Table of minimum direct gaps for crystals that contain carbon

Below are the minimum direct gaps of 9 crystals that contain carbon. The values come from HSEsol calculations done in the unnamed code, not from measurement. All structures were first relaxed with r2SCAN and then used as they were. Unlike the other columns, the mean atomic mass is simply worked out from the formula.

| crystal | structure | mean atomic mass (u) | minimum direct gap (eV) |
|---|---|---|---|
| Si2CO6 | C222 | 18.2 | 7.995 |
| HgSnCO | R3m | 86.8 | 0.228 |
| Si7SnC8 | P3m1 | 25.7 | 3.443 |
| Ge2C3 | R-3m | 36.3 | 1.221 |
| YCN | C2/m | 38.3 | 2.197 |
| LaCN | C2/m | 55.0 | 1.485 |
| ScCN | C2/m | 23.7 | 2.284 |
| LiC | Immm | 9.5 | 4.681 |
| LuCN | C2/m | 67.0 | 2.394 |

The largest minimum direct gap belongs to Si2CO6, at 7.995 eV. The smallest belongs to HgSnCO, at 0.228 eV. In most cases, the crystal with the higher mean atomic mass has the smaller minimum direct gap. Against the tendency, the minimum direct gap of LuCN is larger than that of Ge2C3 (2.394 eV against 1.221 eV), even though LuCN has the higher mean atomic mass (67.0 u against 36.3 u). For ScCN 2.284 eV, YCN 2.197 eV, LaCN 1.485 eV, where one element moves down a group, the minimum direct gap falls at every step.